**Table of calculated bulk modulus, minimum optical phonon frequency and elastic constant C44: crystals of space group R32**

The table collects the calculated bulk modulus, minimum optical phonon frequency and elastic constant C44 of 13 crystals of space group R32, obtained with MACE-MPA-0 as implemented in MACE.

```
crystal	bulk modulus (GPa)	min. optical phonon at Γ (cm⁻¹)	C44 (GPa)
Sc2TiAlO6	148.0	-212.88	54.7
Sc2AlBiO6	134.7	-201.12	22.1
AlInSe3	61.4	47.34	15.0
Ta2CuAgO6	185.1	51.57	74.7
AlGaS3	91.1	75.61	25.1
Hf3Nb3Si2	176.9	79.13	83.2
Ni5Sn	171.6	95.41	52.6
CrFeO3	109.5	97.62	65.3
InFeO3	167.6	120.57	63.8
Nb3Cr3Si2	209.1	137.23	115.2
ScGaO3	177.2	156.08	68.3
ScCrO3	194.5	192.18	95.7
VCrO3	204.8	198.37	86.0
```

In most cases, the elastic constant C44 is higher where the minimum optical phonon frequency is higher. Counter to the trend, Ni5Sn shows an elastic constant C44 of 52.6 GPa, which is lower than the 74.7 GPa found for Ta2CuAgO6, even though Ni5Sn has the higher minimum optical phonon frequency (95.41 cm⁻¹ against 51.57 cm⁻¹). Averaged over the 4 crystals that contain aluminium, the minimum optical phonon frequency is -72.76 cm⁻¹. For the other crystals, the average is 125.35 cm⁻¹. Where a negative frequency appears in the table, an imaginary mode is indicated, and the structure cannot be regarded as stable in this form.